Crystals of four elements: minimum optical phonon frequency and elastic constant C12

The table below holds minimum optical phonon frequency and elastic constant C12 for 8 crystals of four elements. All values were calculated with MACE-MPA-0 using MACE.

| crystal | structure | min. optical phonon at Γ (cm⁻¹) | C12 (GPa) |
|---|---|---|---|
| Cs2ZnMoF6 | Fm-3m | -68 | 11.0 |
| Si4Ge4PbC | R3m | 19 | 17.5 |
| EuSnCl2O2 | P4mm | 73 | 29.1 |
| GaAgHg2Te4 | I-42m | 27 | 29.7 |
| SmFeNiSn2 | I-4m2 | 33 | 54.8 |
| Mg2Co3Ni3C2 | P-4m2 | 93 | 93.7 |
| CaLu2CrO6 | R-3 | 123 | 105.7 |
| HfNbCN | P3m1 | 149 | 180.8 |

Crystals with a higher elastic constant C12 mostly have a higher minimum optical phonon frequency as well. GaAgHg2Te4 vs EuSnCl2O2: the elastic constant C12 of GaAgHg2Te4 is higher (29.7 GPa vs 29.1 GPa), its minimum optical phonon frequency lower (27 cm⁻¹ vs 73 cm⁻¹). Contrary to the trend. The highest minimum optical phonon frequency belongs to HfNbCN (149 cm⁻¹) and the lowest to Cs2ZnMoF6 (-68 cm⁻¹). Where the phonon table shows a negative frequency, the frequency is imaginary, and the structure is not stable in the form listed.